## Table: band gaps of crystals that contain selenium

This table collects calculated band gaps for 13 crystals that contain selenium. The calculations used HSE06 and were carried out in VASP. The calculations use geometries relaxed earlier with PBEsol. The mean atomic mass is computed from the formula and is not an output of the calculations.

| crystal | structure | mean atomic mass (u) | band gap (eV) |
|---|---|---|---|
| Tl3AsSe3 | R3m | 132.1 | 0.837 |
| Hg2SeS | Cm | 128.1 | 0.192 |
| Ba3Te2Se | P3m1 | 124.4 | 2.393 |
| Pt3TeSe5 | P31m | 123.1 | 0.000 |
| ZnHgSe2 | R3m | 106.0 | 0.806 |
| Cd4TeSe3 | P3m1 | 101.8 | 1.060 |
| Cd2CuAg3Sn2Se8 | C2 | 92.6 | 0.631 |
| La2Se2O | Pnma | 90.4 | 2.526 |
| ZrSe2 | P4_2/nmc | 83.1 | 1.177 |
| Mg3Te2Se | I-4m2 | 67.8 | 3.038 |
| Mg2TeSe | P-4m2 | 63.8 | 2.830 |
| Cd2SeSO8 | Amm2 | 38.7 | 4.203 |
| Na8SeS3 | Pm-3m | 29.9 | 3.401 |

Ranked by mean atomic mass, the crystals largely fall in the reverse order in band gap, but the match is not exact. Compare Ba3Te2Se and Cd2CuAg3Sn2Se8: the mean atomic mass is 124.4 u for Ba3Te2Se and 92.6 u for Cd2CuAg3Sn2Se8, so Ba3Te2Se has the higher mean atomic mass. Its band gap is nevertheless larger, at 2.393 eV against 0.631 eV. Of the crystals in the table, Cd2SeSO8 has the largest band gap, at 4.203 eV, and Pt3TeSe5 has the smallest band gap, at 0.000 eV. Despite a similar mean atomic mass of 124.4 u for Ba3Te2Se and 123.1 u for Pt3TeSe5, the two differ in band gap: 2.393 eV against 0.000 eV.